### Density and volume per atom of crystals of three elements

The values in the table are computed ones: the density and volume per atom of 15 crystals of three elements, from PET-MAD-S 1.6+D3(BJ) runs in UPET 0.3.1.

| crystal | structure | density (g/cm³) | volume per atom (Å³) |
|---|---|---|---|
| SiPbC2 | P3m1 | 7.648 | 14.1 |
| ZnHg4S5 | I-4m2 | 7.036 | 24.3 |
| LiLuF4 | I4_1/a | 6.329 | 11.3 |
| BaTiO3 | cubic perovskite | 6.139 | 12.6 |
| MoSeS | P6_3mc | 5.985 | 19.1 |
| Zr3TiO8 | I4/mmm | 5.959 | 10.4 |
| GeSn5N8 | Pm | 5.892 | 15.7 |
| ZnCdTe2 | R3m | 5.772 | 31.1 |
| LaScTe3 | P3m1 | 4.822 | 39.0 |
| Ga2SeS | P-3m1 | 4.550 | 22.9 |
| Zn2CdS3 | Imm2 | 4.476 | 21.0 |
| GaTeCl | Pnnm | 4.444 | 29.0 |
| ZrTi3O8 | C222 | 4.179 | 12.0 |
| LiAlF4 | R-3m | 3.251 | 9.4 |
| Na3PS4 | I-43m | 2.324 | 20.4 |

We looked for a trend between the volume per atom and the density here and found none worth stating. Keep in mind that density is simply the mean atomic mass over the volume per atom. If the mass is in u and the volume in Å³, a factor of 1.6605 converts the result to g/cm³. The largest volume per atom belongs to LaScTe3 (39.0 Å³), the smallest volume per atom to LiAlF4 (9.4 Å³).